## Fermi velocity and mean nearest-neighbour distance across crystals that contain lithium

Calculations with LAK in VASP 6.6.1 gave the Fermi velocity and mean nearest-neighbour distance listed here. The table holds 14 crystals that contain lithium.

\begin{tabular}{lrrr}
\hline
crystal & structure & mean Fermi velocity (×10⁵ m/s) & mean nearest-neighbour distance (Å) \\
\hline
LiAl2Pd & Heusler & 11.29 & 2.64 \\
Li2AuSn & F-43m & 10.86 & 2.85 \\
Li2GaAu & F-43m & 10.80 & 2.71 \\
Li2AlAg & F-43m & 10.49 & 2.75 \\
Li2CuGe & F-43m & 9.70 & 2.58 \\
Li2GaPt & F-43m & 9.13 & 2.63 \\
Li2AlPd & F-43m & 9.04 & 2.65 \\
LiCu & CsCl type & 8.41 & 2.56 \\
Li2AlRh & F-43m & 8.18 & 2.60 \\
LiMg2Tl & Heusler & 7.53 & 3.02 \\
Li3Si & Cu3Au type & 6.93 & 2.78 \\
LiMg2Ga & Heusler & 6.82 & 2.88 \\
LiNi & CsCl type & 4.79 & 2.46 \\
LiNiO2 & P4/mmm & 3.85 & 1.92 \\
\hline
\end{tabular}

Fermi velocity does not tell us much about mean nearest-neighbour distance here. There is no clear pattern.